Films with (100) faces that contain germanium and their electron affinity, surface energy and ionisation energy

Listed here are 7 films with (100) faces that contain germanium together with their electron affinity, surface energy and ionisation energy. The calculations used PBE as implemented in the unnamed code.

| crystal | crystal structure | film | electron affinity (eV) | surface energy (J/m²) | ionisation energy (eV) |
|---|---|---|---|---|---|
| LaSiGe(100) | I-4m2 | 4.3 Å | 3.008 | 0.90 | 3.03 |
| BaLi2GeS4(100) | I-42m | 16.7 Å | 4.021 | 0.41 | 6.12 |
| Sc2GeTe3Se(100) | Imm2 | 11.6 Å | 4.190 | 0.07 | 4.81 |
| SiGe2Pb(100) | Pmn2_1 | 8.4 Å | 4.404 | 0.65 | 4.60 |
| Si2GeC(100) | Pmn2_1 | 12.4 Å | 4.732 | 1.24 | 4.98 |
| SiGeO4(100) | Cmmm | 12.3 Å | 5.421 | 0.96 | 8.01 |
| HfGeO4(100) | Cmmm | 16.5 Å | 6.782 | 0.83 | 7.72 |

Crystals with a larger electron affinity mostly have a higher ionisation energy as well. The trend does not hold for SiGe2Pb(100) and BaLi2GeS4(100). Although the electron affinity of SiGe2Pb(100) is larger (4.404 eV versus 4.021 eV), its ionisation energy is lower (4.60 eV versus 6.12 eV). HfGeO4(100) and LaSiGe(100) mark the two ends of the range in electron affinity, with 6.782 eV and 3.008 eV.